Calculated formation energy and volume per atom across crystals of space group Pmmm

For 14 crystals of space group Pmmm, the formation energy and volume per atom listed here were calculated with SevenNet-0, using SevenNet. Unlike the other columns, the mean atomic mass comes from the formula, not from the calculations.

<table>
<tr><th>crystal</th><th>formation energy (eV/atom)</th><th>mean atomic mass (u)</th><th>volume per atom (Å³)</th></tr>
<tr><td>Ti2TaNbB8</td><td>-0.948</td><td>38</td><td>8.92</td></tr>
<tr><td>FeNi3</td><td>-0.042</td><td>58</td><td>10.93</td></tr>
<tr><td>PtRhO4</td><td>-0.626</td><td>60</td><td>11.15</td></tr>
<tr><td>Zr2SiGeO8</td><td>-2.541</td><td>34</td><td>11.27</td></tr>
<tr><td>Nb4CO3</td><td>-1.171</td><td>54</td><td>11.56</td></tr>
<tr><td>CoNi2W</td><td>-0.062</td><td>90</td><td>12.07</td></tr>
<tr><td>TaNb3O8</td><td>-2.504</td><td>49</td><td>12.18</td></tr>
<tr><td>FeCoNiPd</td><td>0.032</td><td>70</td><td>12.28</td></tr>
<tr><td>CoNiPtRu</td><td>0.038</td><td>103</td><td>12.82</td></tr>
<tr><td>Fe2PdPt</td><td>-0.167</td><td>103</td><td>13.82</td></tr>
<tr><td>MnFePd5Pt</td><td>-0.163</td><td>105</td><td>14.95</td></tr>
<tr><td>InCuAgPt</td><td>-0.169</td><td>120</td><td>16.53</td></tr>
<tr><td>NaZnHI2</td><td>-0.537</td><td>69</td><td>24.74</td></tr>
<tr><td>Ag3Hg3P2</td><td>0.237</td><td>123</td><td>26.73</td></tr>
</table>

Between Ti2TaNbB8 and Ag3Hg3P2 lies the full spread in volume per atom, from 8.92 Å³ to 26.73 Å³. Where the mean atomic mass is higher, the volume per atom is usually larger too. One exception is CoNiPtRu: its mean atomic mass is higher than that of NaZnHI2 (103 u against 69 u), yet its volume per atom, 12.82 Å³, is smaller than that of NaZnHI2, 24.74 Å³.